**Calculated mean nearest-neighbour distance and surface energy of films that contain gallium**

For 8 films that contain gallium, the mean nearest-neighbour distance and surface energy were calculated with SevenNet-0+D3(BJ) using SevenNet, and the results are given below.

| crystal | crystal structure | film | mean nearest-neighbour distance (Å) | surface energy (J/m²) |
|---|---|---|---|---|
| GaSb(110) | zinc blende | 6.4 Å | 2.63 | 0.58 |
| GaCuTe2(110) | I-42d | 8.5 Å | 2.55 | 0.51 |
| AlGa3Sb2As2(11-20) | P3m1 | 6.3 Å | 2.50 | 0.61 |
| GaIn4P5(11-20) | R3m | 4.2 Å | 2.47 | 0.69 |
| GaInAsP(11-20) | P3m1 | 4.1 Å | 2.42 | 0.61 |
| Sc2GaN3(010) | Immm | 4.5 Å | 2.12 | 1.42 |
| Ga2CuAgO4(11-20) | P-6m2 | 7.5 Å | 1.92 | 1.19 |
| AlGaO3(010) | Cc | 8.4 Å | 1.73 | 1.15 |

Sc2GaN3(010) has the highest surface energy, 1.42 J/m², while GaCuTe2(110) has the lowest, 0.51 J/m². The mean nearest-neighbour distance and the surface energy tend to move in opposite directions: a larger mean nearest-neighbour distance usually goes with a lower surface energy. The tendency does not hold for Sc2GaN3(010) and AlGaO3(010). Although the mean nearest-neighbour distance of Sc2GaN3(010), 2.12 Å, is larger than that of AlGaO3(010), 1.73 Å, its surface energy of 1.42 J/m² is higher than the 1.15 J/m² of AlGaO3(010).